### Results for crystals that contain nitrogen: bulk modulus and volume per atom

This table gathers calculated values of the bulk modulus and volume per atom for 13 crystals that contain nitrogen. All of them come from BLYP calculations run in SIESTA 5.4.2.

| crystal | bulk modulus (GPa) | volume per atom (Å³) |
|---|---|---|
| B3PN2 (Imm2) | 235 | 8.117 |
| AlN (rock salt) | 224 | 8.773 |
| AlN (NiAs type) | 218 | 8.974 |
| TiN (rock salt) | 261 | 9.984 |
| Si3N4 (I-43d) | 232 | 10.087 |
| Si3N4 (P6_3/m) | 220 | 10.964 |
| NbN (rock salt) | 276 | 11.305 |
| ScN (rock salt) | 184 | 11.866 |
| ZrN (rock salt) | 232 | 12.620 |
| ScCu2IN2 (I-4m2) | 101 | 15.576 |
| Al2PN (P3m1) | 97 | 16.053 |
| Mg3ZnN (Pm-3m) | 74 | 16.142 |
| ZnCd3N (Pm-3m) | 66 | 20.196 |

The largest volume per atom in this set belongs to ZnCd3N (20.196 Å³), and the smallest volume per atom belongs to B3PN2 (8.117 Å³). As a broad tendency, the crystals with a higher bulk modulus are the ones with a smaller volume per atom, though not in every case. The comparison between NbN and AlN (rock salt) departs from this pattern, since NbN has the higher bulk modulus, 276 GPa against 224 GPa, while its volume per atom is larger, 11.305 Å³ against 8.773 Å³. Another case that does not follow the tendency involves ZrN and AlN (NiAs type). The bulk modulus of ZrN is higher (232 GPa against 218 GPa), but its volume per atom of 12.620 Å³ is larger than that of AlN (NiAs type), which is 8.974 Å³.

Volumes calculated with BLYP tend to come out slightly larger than measured ones, which makes the densities slightly too low.